**Crystals with the zinc-blende structure: density, band gap and lattice parameter a**

This table gathers the density, band gap and lattice parameter a of 10 crystals with the zinc-blende structure, all computed at the r2SCAN+D3(BJ) level with GPAW.

| crystal | density (g/cm³) | band gap (eV) | a (Å) |
|---|---|---|---|
| BiI | 5.4 | 0.00 | 7.459 |
| HgI | 5.9 | 0.00 | 7.185 |
| GeSn | 5.6 | 0.00 | 6.094 |
| GaSe | 4.4 | 0.00 | 6.068 |
| CuBr | 5.3 | 0.90 | 5.632 |
| LiCl | 1.8 | 6.78 | 5.430 |
| InN | 6.9 | 0.00 | 4.981 |
| GaN | 6.0 | 2.19 | 4.529 |
| AlN | 3.3 | 3.99 | 4.364 |
| BN | 3.5 | 5.02 | 3.600 |

As a rule, though not without exceptions, the band gap falls as the density rises. One departure from the rule concerns GaN and GaSe. Although GaN has the higher density (6.0 g/cm³, compared with 4.4 g/cm³), its band gap of 2.19 eV is larger than the 0.00 eV of GaSe.